### A worked example: densities of states near the Fermi level in crystals of three elements

We calculated the densities of states near the Fermi level of 18 crystals of three elements with WC, running the calculations in SIESTA. The table gathers the results. The geometry of each crystal comes from an earlier relaxation with PBEsol, a separate method. One column needs no calculation at all: the mean atomic mass comes straight from the formula.

| crystal | structure | DOS within 0.2 eV of the Fermi level (states/eV per atom) | mean atomic mass (u) |
|---|---|---|---|
| LiCo2Si | Heusler | 0.63 | 38.22 |
| TaWN2 | Pmn2_1 | 0.50 | 98.20 |
| InRu2W | Heusler | 1.19 | 125.20 |
| NiPdSi2 | Pmc2_1 | 0.28 | 55.32 |
| HfTiSi2 | Pmn2_1 | 0.27 | 70.63 |
| SrPt2As2 | P4/nmm | 0.56 | 125.52 |
| TiAlW | Fmm2 | 0.80 | 86.23 |
| Zr4CN | Cmmm | 0.63 | 65.15 |
| CuAuSn8 | C222 | 0.45 | 121.02 |
| ScTaGe4 | F222 | 0.34 | 86.07 |
| Ta3CN2 | Amm2 | 0.22 | 97.15 |
| NbMnN | I4_1md | 0.58 | 53.95 |
| NiCu2Sn | Amm2 | 0.44 | 76.12 |
| CoNiSi4 | P4/mmm | 0.18 | 38.33 |
| NbCo6Mo | P-6m2 | 0.95 | 67.81 |
| K2WCl6 | Fm-3m | 1.04 | 52.75 |
| ZrCuSi2 | P4/nmm | 0.40 | 52.73 |
| CdGeN2 | P3m1 | 0.13 | 53.26 |

Of all the crystals listed, InRu2W has the highest density of states near the Fermi level and CdGeN2 the lowest density of states near the Fermi level, with 1.19 states/eV per atom and 0.13 states/eV per atom. The mean atomic mass and the density of states near the Fermi level do not follow each other in any clear way across these crystals.

LiCo2Si and CoNiSi4 have nearly the same mean atomic mass, 38.22 u and 38.33 u, but clearly different density of states near the Fermi level: 0.63 states/eV per atom against 0.18 states/eV per atom. The 4 crystals that contain tungsten have a mean density of states near the Fermi level of 0.88 states/eV per atom. For the others the mean is 0.43 states/eV per atom.